I calculated the minimum optical phonon frequency, volume per atom and maximum zone-centre phonon frequency without LO shift of 10 crystals of space group Cmmm with PBEsol, using VASP, and the table lists the results.

<table>
<tr><th>crystal</th><th>min. optical phonon at Γ (cm⁻¹)</th><th>volume per atom (Å³)</th><th>max. phonon at Γ, no LO shift (cm⁻¹)</th></tr>
<tr><td>BaSrO4</td><td>-128.84</td><td>14.965</td><td>930.96</td></tr>
<tr><td>ZrSiGe2O8</td><td>-66.99</td><td>9.839</td><td>840.55</td></tr>
<tr><td>Mg5ZnS6</td><td>36.96</td><td>17.110</td><td>311.49</td></tr>
<tr><td>ZnCd3O4</td><td>38.72</td><td>12.280</td><td>479.02</td></tr>
<tr><td>Na6ICl5</td><td>41.21</td><td>23.973</td><td>247.66</td></tr>
<tr><td>TiNbMo2</td><td>95.05</td><td>15.835</td><td>248.95</td></tr>
<tr><td>YSc2InN4</td><td>119.59</td><td>12.364</td><td>621.44</td></tr>
<tr><td>TaPO4</td><td>124.12</td><td>9.461</td><td>811.78</td></tr>
<tr><td>NbWSi4</td><td>164.60</td><td>13.879</td><td>400.18</td></tr>
<tr><td>VMo</td><td>236.08</td><td>14.122</td><td>286.58</td></tr>
</table>

The volume per atom ranges from 9.461 Å³ for TaPO4 to 23.973 Å³ for Na6ICl5. A higher maximum zone-centre phonon frequency without LO shift mostly goes with a smaller volume per atom in this table. The volume per atom of BaSrO4 is larger than that of ZnCd3O4 (14.965 Å³ against 12.280 Å³), even though BaSrO4 has the higher maximum zone-centre phonon frequency without LO shift (930.96 cm⁻¹ against 479.02 cm⁻¹). I compared the 4 crystals that contain oxygen with the remainder. Their mean volume per atom is 11.636 Å³, that of the others 16.214 Å³.

In the table of phonon frequencies, a negative value stands for an imaginary frequency. Where one appears, I take it to mean that the structure is not stable in this form.